Density and lattice parameter a in crystals with the Heusler structure

Calculations with MACE-MPA-0 in MACE 0.3.16 gave the density and lattice parameter a of 12 crystals with the Heusler structure. The table shows the results. Unlike the other columns, the mean atomic mass is not computed. It is fixed by the formula.

| crystal | density (g/cm³) | a (Å) | mean atomic mass (u) |
|---|---|---|---|
| CsNa2Bi | 4.5 | 8.28 | 97 |
| Zn2GaSi | 5.6 | 6.46 | 57 |
| Ti2AlMo | 5.8 | 6.29 | 55 |
| NbAl2Ni | 6.1 | 6.09 | 51 |
| BeFeCo2 | 7.3 | 5.49 | 46 |
| LiAg2Ge | 7.4 | 6.42 | 74 |
| LiGa2Au | 8.6 | 6.42 | 86 |
| ScGa2Au | 8.7 | 6.62 | 95 |
| Al2RhIr | 10.7 | 6.01 | 87 |
| LuMgHg2 | 11.2 | 7.10 | 150 |
| TiAlW2 | 11.8 | 6.29 | 111 |
| GaCoRe2 | 15.3 | 6.02 | 125 |

The lowest density belongs to CsNa2Bi (4.5 g/cm³). The highest belongs to GaCoRe2 (15.3 g/cm³). There is a trend between the mean atomic mass and the density. Crystals with a higher mean atomic mass mostly show a higher density.

CsNa2Bi and BeFeCo2 break the pattern. The mean atomic mass is 97 u for CsNa2Bi and 46 u for BeFeCo2. The density is 4.5 g/cm³ for CsNa2Bi and 7.3 g/cm³ for BeFeCo2, so that of CsNa2Bi is lower. More room per atom explains why CsNa2Bi is less dense than BeFeCo2. The volume per atom is 35.420 Å³ for CsNa2Bi and 10.352 Å³ for BeFeCo2. This outweighs the heavier atoms of CsNa2Bi. Zn2GaSi and NbAl2Ni also break the trend. Zn2GaSi has the higher mean atomic mass, 57 u compared with 51 u. But its density, 5.6 g/cm³, is lower than the 6.1 g/cm³ of NbAl2Ni. The atoms of Zn2GaSi are heavier than those of NbAl2Ni. They also take up more room, 16.821 Å³ per atom against 14.082 Å³. This is why Zn2GaSi is still the less dense crystal.